**Point defects in crystals that contain sulfur compared by change in volume per atom, distance to the site's neighbours and substitution energy**

Below are 8 point defects in crystals that contain sulfur with their change in volume per atom, distance to the site's neighbours and substitution energy, all computed at the PET-OMat-S level using UPET.

| crystal | crystal structure | defect | change in volume (%) | mean distance to neighbours (Å) | substitution energy (eV) |
|---|---|---|---|---|---|
| ZnS | zinc blende | Si-doped, cell of 32 atoms | 1.3 | 2.42 | 4.350 |
| MgPbSeS | R3m | Au-doped, cell of 28 atoms | 1.0 | 2.77 | 1.635 |
| Cu2SiS3 | Cc | Fe-doped, cell of 36 atoms | 0.5 | 2.26 | 0.612 |
| HfTiS4 | Cmmm | Zr-doped, cell of 24 atoms | 0.4 | 2.55 | 0.067 |
| MgZn2CdS4 | R3m | Al-doped, cell of 32 atoms | -0.1 | 2.32 | -0.001 |
| PbS | rock salt | P-doped, cell of 32 atoms | -0.5 | 2.93 | 1.616 |
| Zn3HgS4 | P-4m2 | Cu-doped, +1.2% biaxial strain in the (001) plane, cell of 32 atoms | -2.0 | 2.32 | -0.068 |
| Ni3Sn2S2 | R-3m | Ti-doped, cell of 28 atoms | -2.5 | 2.70 | 0.041 |

Looking across the table, substitution energy and change in volume per atom mostly move together, a higher substitution energy usually meaning a larger change in volume per atom. P-doped PbS runs against this trend: its substitution energy is higher than that of Zr-doped HfTiS4 (1.616 eV against 0.067 eV), yet its change in volume per atom, at -0.5 %, is smaller than the 0.4 % of Zr-doped HfTiS4.

For the defect energies, atoms are exchanged with the pure elements, and every defect is neutral.